Calculated mean nearest-neighbour distance, shear modulus, elastic constant C44 and elastic constant C11 for crystals of two elements

The table below covers 9 crystals of two elements and gives the mean nearest-neighbour distance, shear modulus, elastic constant C44 and elastic constant C11 of each. PET-OMAD-S calculations in UPET supply every value.

| crystal | mean nearest-neighbour distance (Å) | shear modulus (GPa) | C44 (GPa) | C11 (GPa) |
|---|---|---|---|---|
| NbW2 (I4/mmm) | 2.745 | 90.8 | 90 | 373.60 |
| PtS (P4_2/mmc) | 2.306 | 29.2 | 26 | 183.22 |
| MgRh (CsCl type) | 2.668 | 62.6 | 80 | 180.02 |
| SrF2 (fluorite) | 2.493 | 35.5 | 33 | 127.68 |
| PbBi (P4/mmm) | 3.489 | 9.3 | 15 | 66.51 |
| Ca2Ge (antifluorite) | 3.080 | 18.2 | 14 | 66.46 |
| Li3Au (Cu3Au type) | 2.789 | 13.6 | 20 | 41.56 |
| Ba2Sb (I4/mmm) | 3.530 | 14.5 | 11 | 40.33 |
| TlHg (CsCl type) | 3.254 | 2.8 | 7 | 32.70 |

At 3.530 Å, the mean nearest-neighbour distance of Ba2Sb is the largest in the table. PtS sits at the other end with 2.306 Å. As a rule, though not without exceptions, the elastic constant C44 is lower where the mean nearest-neighbour distance is larger. The tendency does not hold for NbW2 and PtS. Although NbW2 has a larger mean nearest-neighbour distance (2.745 Å, against 2.306 Å for PtS), its elastic constant C44 of 90 GPa is higher than the 26 GPa of PtS. With mean nearest-neighbour distances of 2.745 Å and 2.789 Å, NbW2 and Li3Au are almost alike in this respect. Their elastic constants C44, 90 GPa and 20 GPa, are not.